### Calculated effective hole mass and density of crystals that contain oxygen

We calculated the effective hole mass and density of 10 crystals that contain oxygen with AM05, using VASP, and collected the results in the table below. We list the mean atomic mass for reference. It is taken from the formula rather than computed.

| crystal | structure | hole mass (mₑ) | density (g/cm³) | mean atomic mass (u) |
|---|---|---|---|---|
| Nb2O5 | C2/m | 2.0 | 4.53 | 37.97 |
| HfSnSO2 | P4/mmm | 0.1 | 7.11 | 72.25 |
| K2BaGeO4 | I-4 | 7.8 | 3.59 | 44.02 |
| CaZrAl2O6 | P4/mmm | 0.8 | 4.80 | 28.13 |
| SrTiBi2O6 | R32 | 0.6 | 6.60 | 64.94 |
| PbTiO3 | cubic perovskite | 0.4 | 8.37 | 60.61 |
| Si2GeSnO8 | Imm2 | 1.3 | 5.53 | 31.29 |
| Si6GeSnO16 | Fmmm | 1.3 | 4.93 | 25.66 |
| ScNbPb2O6 | Amm2 | 0.6 | 7.78 | 64.83 |
| LuScV2O8 | I-4m2 | 5.2 | 5.06 | 37.48 |

Of all the crystals listed, K2BaGeO4 has the largest effective hole mass at 7.8 mₑ, while HfSnSO2 has the smallest at 0.1 mₑ. There is a tendency for a higher density to come with a smaller effective hole mass, with some exceptions. One exception is LuScV2O8 compared with CaZrAl2O6: LuScV2O8 has the higher density of the two (5.06 g/cm³ against 4.80 g/cm³), yet its effective hole mass is larger (5.2 mₑ against 0.8 mₑ).